### Table of substitution energy, distance to the site's neighbours and change in volume per atom for antimony-doped crystals

For 11 antimony-doped crystals, the substitution energy, distance to the site's neighbours and change in volume per atom were calculated with MACE-MPA-0, using MACE 0.3.16. The results are given in the table below.

```
crystal   crystal structure                      defect  substitution energy (eV)  mean distance to neighbours (Å)  change in volume (%)
Li6PtPb2              P-62m  Sb-doped, cell of 27 atoms                      -0.8                             2.95                -1.177
Zr3Sn                 Pm-3n  Sb-doped, cell of 32 atoms                      -0.3                             3.12                -0.190
In6As5P                P3m1  Sb-doped, cell of 48 atoms                       0.4                             2.80                 0.825
YAl2Ru3              P6/mmm  Sb-doped, cell of 36 atoms                       0.7                             2.60                 1.203
CdTe            zinc blende  Sb-doped, cell of 32 atoms                       1.0                             2.80                -0.008
NiSi2              fluorite  Sb-doped, cell of 24 atoms                       1.4                             2.47                 3.601
MgHgTeSe                R3m  Sb-doped, cell of 28 atoms                       1.7                             2.80                 1.489
TaSi2                P6_422  Sb-doped, cell of 27 atoms                       2.0                             2.92                 2.242
MgHgSe2              P6_3mc  Sb-doped, cell of 32 atoms                       2.2                             2.75                 1.816
Ti3Si3N8                P-6  Sb-doped, cell of 28 atoms                       4.7                             1.99                 1.681
VMoN2                 P-6m2  Sb-doped, cell of 32 atoms                       5.1                             2.29                 1.852
```

The substitution energy is highest for Sb-doped VMoN2, at 5.1 eV, and lowest for Sb-doped Li6PtPb2, at -0.8 eV. The substitution energy broadly follows the change in volume per atom: where the change in volume per atom is larger, the substitution energy is mostly higher too.

The tendency does not hold for every pair. For Sb-doped NiSi2, the change in volume per atom is larger than for Sb-doped Ti3Si3N8 (3.601 % and 1.681 %), but the substitution energy is lower (1.4 eV and 4.7 eV). Although the change in volume per atom of Sb-doped MgHgSe2 (1.816 %) is close to that of Sb-doped VMoN2 (1.852 %), their substitution energy differs clearly: 2.2 eV against 5.1 eV. Each defect is taken to be neutral, and its energy is referred to the pure elements as the source and sink of atoms.